# Results for crystals that contain iron: maximum zone-centre phonon frequency without LO shift and density

We computed maximum zone-centre phonon frequency without LO shift and density with SevenNet-0 in SevenNet for 8 crystals that contain iron, and the table gives the results.

| crystal | max. phonon at Γ, no LO shift (cm⁻¹) | density (g/cm³) |
|---|---|---|
| Fe2Sb2O7 (C2/m) | 814.2 | 4.83 |
| FeSiGe (Ima2) | 206.1 | 6.46 |
| BaMgFeH6 (F-43m) | 1719.3 | 3.82 |
| VFeCoNi (Pmmm) | 231.5 | 8.27 |
| Fe2CoNi (R-3m) | 300.2 | 8.43 |
| Fe3CoNi2 (C2/m) | 267.0 | 8.41 |
| LaFe2SbO6 (R32) | 582.6 | 6.39 |
| FeNiB (Ima2) | 543.6 | 7.84 |

At one end of the maximum zone-centre phonon frequency without LO shift range we find BaMgFeH6 with 1719.3 cm⁻¹, and at the other end FeSiGe with 206.1 cm⁻¹. On the whole, a crystal with a higher density usually has a lower maximum zone-centre phonon frequency without LO shift. The tendency does not hold for Fe2CoNi compared with FeSiGe. Although the density of Fe2CoNi is higher, at 8.43 g/cm³ against 6.46 g/cm³, its maximum zone-centre phonon frequency without LO shift of 300.2 cm⁻¹ is higher than the 206.1 cm⁻¹ of FeSiGe. If we split the table, the 3 crystals that contain cobalt average 266.2 cm⁻¹ in maximum zone-centre phonon frequency without LO shift, the remaining ones 773.2 cm⁻¹. Calculations of this kind don't tell us whether all of these crystals can be made. Some of them exist only on paper.